For this exercise I calculated the formation energy and effective electron mass of 19 crystals that contain boron with rev-vdW-DF2, running Quantum ESPRESSO, and collected the results in the table below. The mean atomic mass in the table is not a result of the calculations. It follows from the formula alone.

```
crystal            formation energy (eV/atom)  electron mass (mₑ)  mean atomic mass (u)
B6AsN5 (P-6m2)                        −0.1586                0.09                    17
Al2B2AsN3 (P-6m2)                      1.2553                0.16                    24
InBN2 (Amm2)                           0.0633                0.21                    38
BP (P-6m2)                            −0.0148                0.34                    21
BAs (P-6m2)                            0.4238                0.35                    43
AlGaBN3 (Cm)                          −0.6031                0.35                    25
GaBN2 (P-62m)                         −0.5875                0.40                    27
BP (P6_3/mmc)                         −0.0187                0.48                    21
AlBN2 (Pmm2)                          −0.9142                0.48                    16
BN (R3m)                              −1.3531                0.51                    12
AlBAsN (Amm2)                         −0.5446                0.54                    32
AlB3PN3 (Imm2)                        −0.8299                0.55                    17
AlB3AsN3 (Imm2)                       −0.6989                0.57                    22
B2PN (Pmm2)                           −0.2789                0.65                    17
B6PN5 (R32)                           −0.8767                0.73                    14
InB7N8 (Cmm2)                         −0.8090                0.75                    19
ScBN2 (Cm)                            −1.2384                0.82                    21
BN (P-6m2)                            −1.3657                0.85                    12
NaBS2 (Pmc2_1)                        −0.7121                0.92                    24
```

Crystals with a higher formation energy mostly have a smaller effective electron mass. There are exceptions, such as NaBS2 and BN (R3m): NaBS2 has the higher formation energy (−0.7121 eV/atom against −1.3531 eV/atom), yet its effective electron mass is larger (0.92 mₑ against 0.51 mₑ). BN (R3m) and BN (P-6m2) have nearly the same formation energy (−1.3531 eV/atom and −1.3657 eV/atom) but clearly different effective electron masses (0.51 mₑ and 0.85 mₑ).